Listed below are the mean nearest-neighbour distance and density of 20 crystals of space group P3m1 that contain carbon, as calculated with PBE using VASP 6.6.1. Unlike the other columns, the mean atomic mass is not obtained from the calculations but from the formula of each crystal.

```
crystal      mean nearest-neighbour distance (Å)  density (g/cm³)  mean atomic mass (u)
Si5GeSnC5                                 1.9530            4.239                  32.7
ZrSiC2                                    2.0054            4.426                  35.8
NbWMoC3                                   2.2065           10.446                  68.1
V8Al2C3N3                                 2.1118            5.338                  33.7
WSi3C4                                    1.9126            5.893                  39.5
NbC                                       2.1010            6.378                  52.5
VGaGeC                                    2.1643            5.333                  51.3
TaNb3Si2C6                                2.0034            6.256                  49.0
Nb5MoAs3C3                                2.3394            7.976                  68.4
Ti3Nb3Al2C4                               2.2697            5.558                  43.7
Ge5C7                                     1.8176            5.236                  37.3
TiSi2C3                                   1.9254            3.407                  23.3
HfNb3Si2C6                                2.0063            6.095                  48.8
MoSi2C3                                   1.9244            4.624                  31.4
ZrTaC                                     2.2416           10.214                  94.7
Ge2SnPb3C2                                2.5265            7.930                 113.7
Hf2Si6Ge3C5                               2.0577            5.685                  50.2
TaV2CN2                                   2.1132            9.226                  53.8
Ge4PbC3                                   2.0043            6.580                  66.7
Si7SnC8                                   1.9050            3.818                  25.7
```

The mean atomic masses and mean nearest-neighbour distances in the table are broadly correlated: crystals with a higher mean atomic mass mostly show a larger mean nearest-neighbour distance. One deviation from the trend is found when Ge4PbC3 is compared with Ti3Nb3Al2C4: with a higher mean atomic mass (66.7 u against 43.7 u), Ge4PbC3 nevertheless has a mean nearest-neighbour distance that is smaller (2.0043 Å against 2.2697 Å). TaNb3Si2C6 and V8Al2C3N3 constitute a further exception. The mean atomic mass of TaNb3Si2C6 (49.0 u) is higher than that of V8Al2C3N3 (33.7 u), but its mean nearest-neighbour distance (2.0034 Å) is smaller than that of V8Al2C3N3 (2.1118 Å). The mean nearest-neighbour distance ranges from 1.8176 Å for Ge5C7 to 2.5265 Å for Ge2SnPb3C2.